For 10 crystals of space group Pmn2_1 that contain sulfur, this entry gives density and minimum optical phonon frequency as obtained from PBEsol calculations in VASP. Being fixed by the formula, the mean atomic mass is listed for reference and was not calculated.

| crystal | density (g/cm³) | min. optical phonon at Γ (cm⁻¹) | mean atomic mass (u) |
|---|---|---|---|
| Zn2SeS | 4.83 | 49 | 60 |
| Al2SeS | 2.83 | 63 | 41 |
| In2TeS | 5.97 | 34 | 97 |
| GaInTeS | 5.70 | 42 | 86 |
| CdSO4 | 4.70 | 63 | 35 |
| RuSO | 6.92 | 189 | 50 |
| GaInS2 | 4.83 | 50 | 62 |
| In2SeS | 5.81 | 36 | 85 |
| Ga2SeS | 4.40 | 57 | 63 |
| CdSe4S | 3.90 | -40 | 77 |

The mean atomic mass and the minimum optical phonon frequency mostly move in opposite directions in this table. GaInTeS runs against this tendency: its mean atomic mass of 86 u is higher than that of CdSe4S (77 u), yet its minimum optical phonon frequency, 42 cm⁻¹, is higher than the -40 cm⁻¹ of CdSe4S. The minimum optical phonon frequency ranges from -40 cm⁻¹ for CdSe4S to 189 cm⁻¹ for RuSO. Down one group of the periodic table, with only one element changed, the minimum optical phonon frequency falls at each step: Al2SeS 63 cm⁻¹, Ga2SeS 57 cm⁻¹, In2SeS 36 cm⁻¹. Negative entries in this table of phonon frequencies stand for imaginary frequencies, and an imaginary frequency means the structure is not stable as given.